Calculated minimum optical phonon frequency, density, birefringence and minimum direct gap for crystals of space group P4mm

Calculated quantities: minimum optical phonon frequency, density, birefringence and minimum direct gap. Set: 9 crystals of space group P4mm. Method: r2SCAN. Program: unnamed code.

```
crystal      min. optical phonon at Γ (cm⁻¹)  density (g/cm³)  birefringence, extraordinary less ordinary index  minimum direct gap (eV)
Sr2Li2SeSF2                            88.87             3.84                                            -0.097                      3.9
CaTiO3                                142.93             3.85                                            -0.111                      3.3
BaTiO3                               -127.94             5.96                                            -0.151                      2.7
LiNbO3                                181.88             3.91                                            -0.158                      3.1
NaNbO3                                 34.98             4.36                                            -0.203                      3.1
KNbO3                                -121.94             4.61                                            -0.219                      2.9
CsNbO3                                 88.85             5.04                                            -0.252                      3.0
RbNbO3                                113.72             4.64                                            -0.305                      3.1
BaSrCu2S2F2                            57.50             5.28                                            -0.345                      2.0
```

Of all entries, LiNbO3 has the highest minimum optical phonon frequency, 181.88 cm⁻¹, and BaTiO3 the lowest, -127.94 cm⁻¹. The data show a tendency for a higher minimum optical phonon frequency to go with a larger minimum direct gap. Compare LiNbO3 (minimum optical phonon frequency 181.88 cm⁻¹, minimum direct gap 3.1 eV) with Sr2Li2SeSF2 (minimum optical phonon frequency 88.87 cm⁻¹, minimum direct gap 3.9 eV). Here the crystal with the higher minimum optical phonon frequency has the smaller minimum direct gap. CsNbO3 and NaNbO3 also run counter to the tendency. Of the two, CsNbO3 has the higher minimum optical phonon frequency (88.85 cm⁻¹ versus 34.98 cm⁻¹), while its minimum direct gap is smaller (3.0 eV versus 3.1 eV).

Phonon frequencies are tabulated in the usual convention, with imaginary frequencies entered as negative numbers. Any negative entry therefore marks the structure as unstable in its present form.